**The distance to the site's neighbours and substitution energy of sulfur-doped crystals that contain nitrogen**

The 10 sulfur-doped crystals that contain nitrogen in the table below are compared by their distance to the site's neighbours and substitution energy, which were computed with Quantum ESPRESSO at the PBE level.

```
crystal   crystal structure                                                             defect  mean distance to neighbours (Å)  substitution energy (eV)
Si3Ge3N8                P-6                                          S-doped, cell of 28 atoms                           2.1511                       4.3
Ga3AlN4                P3m1                                          S-doped, cell of 32 atoms                           2.2870                       2.7
Ta2NbN3               P-6m2                                          S-doped, cell of 24 atoms                           2.3489                       2.4
NbN                  I4_1md                                          S-doped, cell of 36 atoms                           2.3613                       2.2
MoN                  P6_3mc                                          S-doped, cell of 32 atoms                           2.3692                       1.6
Ga5InN6                  R3                                          S-doped, cell of 24 atoms                           2.3922                       0.9
YScGaN3                P3m1  S-doped, −3% biaxial strain in the (0001) plane, cell of 24 atoms                           2.4441                       1.5
Al2PN                  R-3m                                          S-doped, cell of 28 atoms                           2.4590                      -0.7
Zr4CN3                 Cmmm                                          S-doped, cell of 32 atoms                           2.4904                       1.9
Ca2NCl                P-3m1                                          S-doped, cell of 36 atoms                           2.6892                      -0.6
```

In most cases, the crystals with a higher substitution energy are the ones whose distance to the site's neighbours is smaller, so the two properties tend to change in opposite directions. One exception can be seen when comparing S-doped Zr4CN3 with S-doped Ga5InN6. Although S-doped Zr4CN3 has the higher substitution energy (1.9 eV against 0.9 eV), its distance to the site's neighbours of 2.4904 Å is larger than that of S-doped Ga5InN6, which is 2.3922 Å. Of all the crystals in the table, S-doped Ca2NCl has the largest distance to the site's neighbours at 2.6892 Å, while S-doped Si3Ge3N8 has the smallest distance to the site's neighbours at 2.1511 Å. It is assumed that the defects are neutral, and the energies correspond to exchanging atoms with the pure elements.